We report the formation energy, longitudinal speed of sound and Young's modulus of 11 crystals that contain cadmium. All values were computed with r2SCAN in the unnamed code.

| crystal | structure | formation energy (eV/atom) | longitudinal speed of sound (km/s) | Young's modulus (GPa) |
|---|---|---|---|---|
| ZnCdO2 | R-3m | −1.35 | 5.6 | 147 |
| Mn2CdReGe2 | Cccm | 0.09 | 4.7 | 144 |
| CdO | rock salt | −1.25 | 5.2 | 143 |
| ZnCdCu2O4 | P4/mmm | −0.86 | 5.7 | 123 |
| Zn5CdS3O3 | P3m1 | −1.13 | 5.2 | 77 |
| Zn2Cd2SeS3 | P3m1 | −0.83 | 4.4 | 60 |
| CdCu2PbTeS3 | Cm | −0.37 | 3.8 | 51 |
| Al2GaCd3Bi3Te3 | Cm | −0.28 | 3.3 | 50 |
| TaGaCd2As4 | Pmm2 | −0.15 | 3.7 | 50 |
| Ca2CdHgS4 | P3m1 | −1.32 | 3.9 | 24 |
| K4CdAs2 | R-3m | −0.55 | 3.2 | 20 |

A higher longitudinal speed of sound usually goes with a higher Young's modulus in this set. Compare ZnCdCu2O4 with Mn2CdReGe2. The longitudinal speed of sound is higher for ZnCdCu2O4 (5.7 km/s against 4.7 km/s). The Young's modulus is lower for ZnCdCu2O4 (123 GPa against 144 GPa). ZnCdCu2O4 has the highest longitudinal speed of sound in the table, at 5.7 km/s. K4CdAs2 has the lowest, at 3.2 km/s. For the 4 crystals that contain oxygen, the longitudinal speed of sound averages 5.4 km/s. For the others, it averages 3.9 km/s.